Using Quantum ESPRESSO 7.5 with PBEsol, I calculated the effective hole mass and density of 7 crystals that contain hafnium, and these are the values.

| crystal | hole mass (mₑ) | density (g/cm³) |
|---|---|---|
| HfSiCO6 (P1) | 2.78 | 4.92 |
| Sr3HfSnO7 (I4mm) | 1.34 | 6.48 |
| ZrHf3O8 (Pm-3m) | 0.71 | 9.79 |
| Ba8ZrHfO12 (R-3) | 0.94 | 6.54 |
| CaHf2PbO6 (P4/mmm) | 0.52 | 8.55 |
| HfO2 (rutile) | 1.94 | 9.40 |
| SrHfSi3O9 (P-6c2) | 2.83 | 4.32 |

Crystals with a higher density mostly have a smaller effective hole mass. An exception to this tendency: HfO2 has a density of 9.40 g/cm³, above the 6.54 g/cm³ of Ba8ZrHfO12, but its effective hole mass (1.94 mₑ) is larger than that of Ba8ZrHfO12 (0.94 mₑ). The largest effective hole mass I found is that of SrHfSi3O9 (2.83 mₑ). The smallest effective hole mass is that of CaHf2PbO6 (0.52 mₑ).